For 20 crystals of space group Fd-3m I give here the formation energy and mean nearest-neighbour distance. The values come from my own calculations with SevenNet-0, run in SevenNet 0.13.0.

```
crystal	formation energy (eV/atom)	mean nearest-neighbour distance (Å)
Y2Zr2O7	-3.4401	2.158
LiGa	-0.3154	2.714
RbTe2O6	-1.2172	2.135
KTe2O6	-1.2045	2.130
FeNi	-0.0198	2.519
Ge3P4	0.0585	2.414
Y2Pb2O7	-1.8848	2.283
Sc2Os2O7	-2.0385	2.038
Y2Ti2O7	-3.3633	2.038
Ta2Sn2O7	-2.2538	2.097
Si3N4	-0.9777	1.818
Ge3N4	-0.0061	1.946
MgMnSe2	-0.7942	2.735
CsMo2Se6	-0.3985	2.686
ScAlN2	-1.5366	2.132
Si3Sb4	0.3378	2.673
In2Os2O7	-1.1947	2.051
Cu2O	-0.2449	1.827
SnSe2	-0.3707	2.750
V2C	-0.4636	2.022
```

Sorting the crystals by mean nearest-neighbour distance brings no clear order into their formation energy. The mean nearest-neighbour distance hardly differs between Y2Zr2O7 (2.158 Å) and KTe2O6 (2.130 Å), yet the formation energy does: −3.4401 eV/atom against −1.2045 eV/atom. I find the largest mean nearest-neighbour distance for SnSe2 and the smallest for Si3N4, at 2.750 Å and 1.818 Å respectively.